## Calculated ionisation energy and mean nearest-neighbour distance of sheets that contain tin

Using CP2K 2026.2 with LDA, the ionisation energy and mean nearest-neighbour distance were calculated for 10 sheets that contain tin, and the results are gathered in the table.

```
crystal,form,ionisation energy (eV),mean nearest-neighbour distance (Å)
SnSeS,3 layers,6.24,2.6129
ZrTiSn2S8,single layer,6.68,2.4422
SnBi2Te4,single layer,5.20,3.0636
SnF4,4 layers,11.27,1.9303
CrSnTe3,single layer,5.16,2.7194
ZrTiSn2Se8,single layer,5.93,2.5788
GeSn3TeSe4S3,single layer,5.96,2.5562
GeSn2S6,single layer,6.74,2.4355
GeSnSe2S2,single layer,5.91,2.4920
Sn3Te2S4,single layer,6.06,2.6164
```

There is a general trend for the ionisation energy to be lower where the mean nearest-neighbour distance is larger. SnSeS does not fit this tendency: its mean nearest-neighbour distance is larger than that of GeSnSe2S2 (2.6129 Å against 2.4920 Å), yet its ionisation energy is higher (6.24 eV against 5.91 eV). Of the crystals in the table, 4 contain tellurium. Their mean ionisation energy is 5.59 eV, against 7.13 eV for the others.